### Band gap and volume per atom for a set of crystals that contain magnesium

Calculations with PBE+D3(BJ) in VASP provided the band gap and volume per atom of 11 crystals that contain magnesium, which are summarized in the table below.

| crystal | band gap (eV) | volume per atom (Å³) |
|---|---|---|
| Mg2PbBr6 (R3m) | 2.719 | 28.997 |
| Mg3BiSb (P3m1) | 0.000 | 26.229 |
| Mg3CuCl8 (P2/m) | 0.000 | 21.478 |
| MgCuS2 (P-6m2) | 0.000 | 19.312 |
| MgPbF6 (P4/mmm) | 0.000 | 18.296 |
| MgSn2O3 (C2/m) | 0.715 | 17.252 |
| CsMgF3 (cubic perovskite) | 6.872 | 14.942 |
| MgZn2O3 (Ama2) | 1.571 | 14.770 |
| Mg2GeSnN4 (Pc) | 1.759 | 12.951 |
| MgN2 (I4/mmm) | 0.000 | 9.703 |
| Mg3ZnO4 (P4/mmm) | 2.620 | 9.450 |

In this table, the volume per atom and the band gap show no clear relation to each other. At the upper end of the volume per atom column stands Mg2PbBr6 with 28.997 Å³. At the lower end stands Mg3ZnO4 with 9.450 Å³. The volume per atom is almost equal for CsMgF3 (14.942 Å³) and MgZn2O3 (14.770 Å³), whereas the band gap is 6.872 eV for the former and 1.571 eV for the latter.